# Density, volume per atom and band gap across crystals of space group P-1 that contain sulfur

Here we turn to 6 crystals of space group P-1 that contain sulfur. Their density, volume per atom and band gap, as calculated with PBE in CP2K 2026.2, are listed in the table that follows. The mean atomic mass listed in the table follows from the formula of each crystal and does not depend on the calculations.

```json
[
  {"crystal": "Pb5TeS4", "mean atomic mass (u)": 129, "density (g/cm³)": 7.4, "volume per atom (Å³)": 29.04, "band gap (eV)": 0.48},
  {"crystal": "Pb10TeSeS8", "mean atomic mass (u)": 127, "density (g/cm³)": 7.4, "volume per atom (Å³)": 28.53, "band gap (eV)": 0.43},
  {"crystal": "Pb5SeS4", "mean atomic mass (u)": 124, "density (g/cm³)": 7.4, "volume per atom (Å³)": 28.02, "band gap (eV)": 0.39},
  {"crystal": "TiWMoSnS8", "mean atomic mass (u)": 59, "density (g/cm³)": 4.6, "volume per atom (Å³)": 21.31, "band gap (eV)": 0.00},
  {"crystal": "CsSb2S4", "mean atomic mass (u)": 72, "density (g/cm³)": 3.8, "volume per atom (Å³)": 31.26, "band gap (eV)": 1.28},
  {"crystal": "RbSb2S4", "mean atomic mass (u)": 65, "density (g/cm³)": 3.7, "volume per atom (Å³)": 29.63, "band gap (eV)": 1.19}
]
```

The band gap is largest for CsSb2S4, where it reaches 1.28 eV, and smallest for TiWMoSnS8, where it comes to 0.00 eV. If we sort the crystals by volume per atom, they stand in exactly the same order as when sorted by band gap, without a single exception.

With PBE, the calculated band gaps are usually smaller than those obtained in measurements.